Crystals of space group I-4 that contain sulfur, calculated formation energy, lattice parameter a and static permittivity

The table lists formation energy, lattice parameter a and static permittivity for 6 crystals of space group I-4 that contain sulfur, calculated with PBE in VASP. Unlike the other columns, the mean atomic mass comes from the formula alone.

| crystal | formation energy (eV/atom) | mean atomic mass (u) | a (Å) | static relative permittivity |
|---|---|---|---|---|
| Al2CuAgS4 | -0.7775 | 44.2 | 5.5179 | 8.6 |
| Ga2CdS4 | -0.6846 | 54.3 | 5.6404 | 9.5 |
| MgZnCd2S4 | -0.8673 | 55.3 | 5.7544 | 9.0 |
| Al2CdS4 | -0.9736 | 42.1 | 5.6337 | 8.2 |
| Sc2CdS4 | -1.3354 | 47.2 | 5.7987 | 9.0 |
| InPS4 | -0.3733 | 45.7 | 5.8488 | 9.0 |

Ga2CdS4 has the highest static permittivity in the table, 9.5. The lowest static permittivity, 8.2, belongs to Al2CdS4. A higher static permittivity generally goes with a higher mean atomic mass in this set. Ga2CdS4 departs from this. Its static permittivity is higher than that of MgZnCd2S4 (9.5 against 9.0), yet its mean atomic mass is lower (54.3 u against 55.3 u).